Here we compare 8 crystals that contain cadmium by their minimum direct gap, elastic constant C12 and formation energy. All values come from calculations with PBEsol in SIESTA 5.4.2.

```
crystal     structure  minimum direct gap (eV)  C12 (GPa)  formation energy (eV/atom)
CdSnF4           R-3m                      3.2         84                      −2.317
ScCdPS            R3m                      2.1         58                      −0.887
CdAg2SiS4       I-42m                      1.2         63                      −0.475
ZnCd3SeS3         R3m                      1.2         56                      −0.694
MgCd2SeS2        P3m1                      1.1         46                      −0.867
Mg2Cd3TeS4      I-4m2                      1.0         37                      −0.882
CdTe           P6_422                      0.3         31                      −0.254
BaCd2As2        P-3m1                      0.3         30                      −0.688
```

The elastic constant C12 ranges from 30 GPa for BaCd2As2 to 84 GPa for CdSnF4. Crystals with a larger minimum direct gap mostly have a higher elastic constant C12 as well. Compare ScCdPS with CdAg2SiS4: the minimum direct gap is 2.1 eV for ScCdPS and 1.2 eV for CdAg2SiS4, while the elastic constant C12 is 58 GPa and 63 GPa. So the crystal with the larger minimum direct gap here has the lower elastic constant C12.